**A look at scandium-doped crystals through their substitution energy, change in volume per atom and distance to the site's neighbours**

The table below lists the substitution energy, change in volume per atom and distance to the site's neighbours of 9 scandium-doped crystals, all calculated with PET-MAD-S 1.6 in UPET.

```json
[
  {"crystal": "CaHgGeSb2", "crystal structure": "P-6m2", "defect": "Sc-doped, cell of 30 atoms", "substitution energy (eV)": 0.359, "change in volume (%)": -1.5, "mean distance to neighbours (Å)": 3.495},
  {"crystal": "ZrHf2Al", "crystal structure": "Pmm2", "defect": "Sc-doped, cell of 32 atoms", "substitution energy (eV)": 0.015, "change in volume (%)": 0.2, "mean distance to neighbours (Å)": 3.120},
  {"crystal": "YIr2", "crystal structure": "cubic Laves", "defect": "Sc-doped, cell of 24 atoms", "substitution energy (eV)": 0.166, "change in volume (%)": -0.9, "mean distance to neighbours (Å)": 3.118},
  {"crystal": "LaTe", "crystal structure": "rock salt", "defect": "Sc-doped, cell of 32 atoms", "substitution energy (eV)": 1.410, "change in volume (%)": -1.3, "mean distance to neighbours (Å)": 3.057},
  {"crystal": "AuSn", "crystal structure": "NiAs type", "defect": "Sc-doped, cell of 32 atoms", "substitution energy (eV)": -0.641, "change in volume (%)": 1.1, "mean distance to neighbours (Å)": 2.946},
  {"crystal": "TiRu", "crystal structure": "CsCl type", "defect": "Sc-doped, cell of 32 atoms", "substitution energy (eV)": 0.252, "change in volume (%)": 0.8, "mean distance to neighbours (Å)": 2.718},
  {"crystal": "TiTaSi4", "crystal structure": "Amm2", "defect": "Sc-doped, cell of 30 atoms", "substitution energy (eV)": 0.255, "change in volume (%)": 1.7, "mean distance to neighbours (Å)": 2.693},
  {"crystal": "NbSiC2", "crystal structure": "P6_3mc", "defect": "Sc-doped, cell of 32 atoms", "substitution energy (eV)": -0.765, "change in volume (%)": 1.0, "mean distance to neighbours (Å)": 2.142},
  {"crystal": "Ba2TiSnO6", "crystal structure": "Fm-3m", "defect": "Sc-doped, cell of 40 atoms", "substitution energy (eV)": 0.856, "change in volume (%)": 1.8, "mean distance to neighbours (Å)": 2.081}
]
```

There is a general tendency in the table for a larger change in volume per atom to go along with a smaller distance to the site's neighbours. One exception is Sc-doped ZrHf2Al. Its change in volume per atom of 0.2 % is larger than the -1.3 % of Sc-doped LaTe, but its distance to the site's neighbours, at 3.120 Å, is larger than that of Sc-doped LaTe, at 3.057 Å. Of all the crystals in the table, Sc-doped CaHgGeSb2 has the largest distance to the site's neighbours, at 3.495 Å, and Sc-doped Ba2TiSnO6 has the smallest, at 2.081 Å. Of the crystals in the table, 3 contain titanium. Their mean distance to the site's neighbours is 2.497 Å, against 2.980 Å for the others.

These defects carry no charge, and their energies are calculated for atoms exchanged with the pure elements.